## Table of shear modulus and transverse speed of sound for crystals of space group C2

This table covers shear modulus and transverse speed of sound for 12 crystals of space group C2. The numbers come from calculations. They were run in UPET with PET-OMAD-S.

```
crystal        shear modulus (GPa)  transverse speed of sound (km/s)
K4Na4Si3GeAs8                    9                              1.70
Cu2NCl                          11                              1.44
Li2In4Bi2Se3S                   11                              1.42
BeAg2SiS4                       15                              1.91
Sc4Te3Se3                       16                              1.75
CdHgAs2P2                       20                              1.79
Pb3As2O8                        22                              1.72
Ga4Cu2P2SeS3                    36                              2.79
Hf3Ti3Mo2N4                     84                              2.95
W3Mo5                          103                              2.73
TaNbN2                         192                              4.04
Ta3NbN4                        195                              3.81
```

There is a trend here. Where the shear modulus is higher, the transverse speed of sound is mostly higher as well. Pb3As2O8 and BeAg2SiS4 break this trend. Pb3As2O8 has the higher shear modulus of the two, 22 GPa against 15 GPa. Yet its transverse speed of sound is lower: 1.72 km/s against 1.91 km/s. Consider the crystals that contain nitrogen. There are 4 of them. On average their transverse speed of sound is 3.06 km/s, against 1.98 km/s for the others.